The 10 crystals that contain selenium in this table are compared by maximum zone-centre phonon frequency without LO shift, mean nearest-neighbour distance and effective hole mass. The calculations used PBEsol and were run in the unnamed code.

\begin{tabular}{lrrrr}
\hline
crystal & structure & max. phonon at Γ, no LO shift (cm⁻¹) & mean nearest-neighbour distance (Å) & hole mass (mₑ) \\
\hline
ZrHfSi2Se8 & I-4m2 & 462 & 2.351 & 0.84 \\
Zn3HgSeS3 & R3m & 301 & 2.372 & 0.27 \\
ZnAlGaSe4 & I-4 & 365 & 2.415 & 0.33 \\
MgZn4Se4S & R3m & 333 & 2.416 & 0.30 \\
LiInSeS & I2\_12\_12\_1 & 365 & 2.462 & 0.60 \\
Cd4SeS3 & Pm & 291 & 2.535 & 0.27 \\
BaNa2SiSe4 & I-42m & 402 & 2.546 & 0.96 \\
Ge3TeSeS & P3m1 & 227 & 2.684 & 0.13 \\
CeSeO & half-Heusler & 228 & 2.697 & 1.17 \\
Sr5TeSe4 & I4/m & 170 & 3.076 & 0.39 \\
\hline
\end{tabular}

There is a general tendency for the maximum zone-centre phonon frequency without LO shift to be lower where the mean nearest-neighbour distance is larger. The tendency does not hold for BaNa2SiSe4 and Zn3HgSeS3. The mean nearest-neighbour distance of BaNa2SiSe4, 2.546 Å, is larger than that of Zn3HgSeS3, 2.372 Å, but its maximum zone-centre phonon frequency without LO shift, 402 cm⁻¹, is higher than the 301 cm⁻¹ of Zn3HgSeS3. Sr5TeSe4 has the largest mean nearest-neighbour distance in the table (3.076 Å). The smallest mean nearest-neighbour distance is found for ZrHfSi2Se8 (2.351 Å). With mean nearest-neighbour distances of 2.351 Å and 2.372 Å, ZrHfSi2Se8 and Zn3HgSeS3 are almost equal in mean nearest-neighbour distance. Their maximum zone-centre phonon frequencies without LO shift, 462 cm⁻¹ and 301 cm⁻¹, are not. Whether every crystal listed here can actually be made is not settled by such calculations, and some are known only on paper.